The following table contains calculated values of the density of states near the Fermi level and formation energy for 11 crystals that contain tantalum. The calculations were carried out in Quantum ESPRESSO with PBEsol. It should be noted that the mean atomic mass is taken from the formula rather than from the calculations.

```
crystal   structure  DOS within 0.2 eV of the Fermi level (states/eV per atom)  mean atomic mass (u)  formation energy (eV/atom)
Ta3Re7         P3m1                                                      0.923                 184.6                        0.14
TaW4           Fmmm                                                      0.392                 183.3                       -0.05
HfTa           R-3m                                                      1.372                 179.7                        0.22
Ta2CuIr      I4/mmm                                                      0.741                 154.4                       -0.21
ZrTa2        I4/mmm                                                      1.284                 151.0                        0.09
TaRu           Imma                                                      0.645                 141.0                       -0.22
Ta2PC      P6_3/mmc                                                      0.293                 101.2                       -0.85
TaW2CN2        Amm2                                                      0.331                  98.1                       -0.56
TaMoN        P4/nmm                                                      0.250                  97.0                       -0.92
Ta3MoC4       Pm-3m                                                      0.396                  85.9                       -0.49
HfTaNbC3       Imm2                                                      0.293                  81.4                       -0.80
```

In this set, the formation energy is highest for HfTa and lowest for TaMoN, with values of 0.22 eV/atom and -0.92 eV/atom. Crystals with a higher formation energy mostly have a higher density of states near the Fermi level as well. This does not hold for TaW4 and TaRu. The formation energy of TaW4 is higher (-0.05 eV/atom against -0.22 eV/atom), but its density of states near the Fermi level is lower (0.392 states/eV per atom against 0.645 states/eV per atom).